Table of bulk modulus and volume per atom for crystals of the CsCl type

This table gathers calculated bulk modulus and volume per atom for 13 crystals of the CsCl type. The calculations were done in SIESTA with vdW-DF-cx.

| crystal | bulk modulus (GPa) | volume per atom (Å³) |
|---|---|---|
| PbSe | 55.69 | 26.4 |
| LuMg | 46.85 | 25.0 |
| LuAu | 122.82 | 21.0 |
| TaNb | 198.35 | 17.7 |
| MgAu | 94.49 | 17.6 |
| ZrRh | 185.05 | 17.4 |
| VRu | 269.73 | 13.3 |
| FeRh | 204.54 | 13.2 |
| TiCo | 184.69 | 12.8 |
| VFe | 246.87 | 11.5 |
| VMn | 278.95 | 11.5 |
| AlCo | 180.66 | 11.5 |
| MnCo | 214.21 | 11.2 |

Crystals with a larger volume per atom mostly have a lower bulk modulus. The tendency does not hold everywhere. Compare VRu and AlCo: the volume per atom is 13.3 Å³ for VRu and 11.5 Å³ for AlCo, while the bulk modulus is 269.73 GPa for VRu and 180.66 GPa for AlCo, so the bulk modulus of VRu is higher.